## Table of maximum shift of a host atom, density of states near the Fermi level and defect formation energy for point defects in crystals that contain nitrogen

For 15 point defects in crystals that contain nitrogen, the table gives the maximum shift of a host atom, density of states near the Fermi level and defect formation energy as calculated with r2SCAN. The calculations were run in the unnamed code.

```
crystal,crystal structure,defect,max. shift of a host atom (Å),DOS within 0.4 eV of the Fermi level (states/eV per atom),defect formation energy (eV)
Zr3CN,R3c,"C-on-N antisite, cell of 30 atoms",0.03,0.59,2.1
HfTi4N4,I4/m,"Ti interstitial, cell of 37 atoms",0.52,0.47,6.9
Hf4N3,I4/mmm,"N vacancy (site 2 of 2), cell of 34 atoms",0.03,0.46,0.1
WMoN2,Pmc2_1,"N vacancy (next to 2 Mo and 4 W), cell of 31 atoms",0.09,0.37,2.1
Zr2Ti3N5,R-3m,"Ti vacancy (site 1 of 2), cell of 39 atoms",0.11,0.35,3.6
Ta6C2N,P312,"C vacancy (site 2 of 2), cell of 26 atoms",0.04,0.34,2.5
Zr2HfTi3N6,Cm,"Zr vacancy (site 2 of 2), cell of 35 atoms",0.13,0.33,2.3
HfTi2CN2,I4/mmm,"Ti-on-Hf antisite, cell of 30 atoms",0.09,0.33,-0.3
Zr2NbMoN4,Pmm2,"H interstitial, cell of 33 atoms",0.06,0.32,0.5
ZrHfN2,Pm,"Hf vacancy (site 3 of 3), cell of 23 atoms",0.13,0.25,2.2
Zr3HfCN3,Amm2,"N interstitial, cell of 33 atoms",0.21,0.25,2.6
Zr2CN,P4/mmm,"C interstitial, cell of 33 atoms",0.31,0.24,4.6
Nb3CN2,Amm2,"C interstitial, cell of 31 atoms",0.19,0.23,2.9
Ta3Nb4VN8,Cm,"V-on-Nb antisite (site 4 of 4), cell of 32 atoms",0.05,0.10,0.3
Hf5C3N2,R-3m,"Hf vacancy (next to 6 N), cell of 29 atoms",0.17,0.09,2.4
```

The highest defect formation energy in the table belongs to the Ti interstitial in HfTi4N4 (6.9 eV), and the lowest to the Ti-on-Hf antisite in HfTi2CN2 (−0.3 eV). Across most of the table, the crystals with a higher defect formation energy are also the ones with a larger maximum shift of a host atom. One exception is the C-on-N antisite in Zr3CN compared with the Ti-on-Hf antisite in HfTi2CN2: its defect formation energy is higher, 2.1 eV against −0.3 eV, but its maximum shift of a host atom of 0.03 Å is smaller than the 0.09 Å of the Ti-on-Hf antisite in HfTi2CN2. Each defect is treated as neutral, and its energy is taken with the pure elements as the source and destination of the exchanged atoms.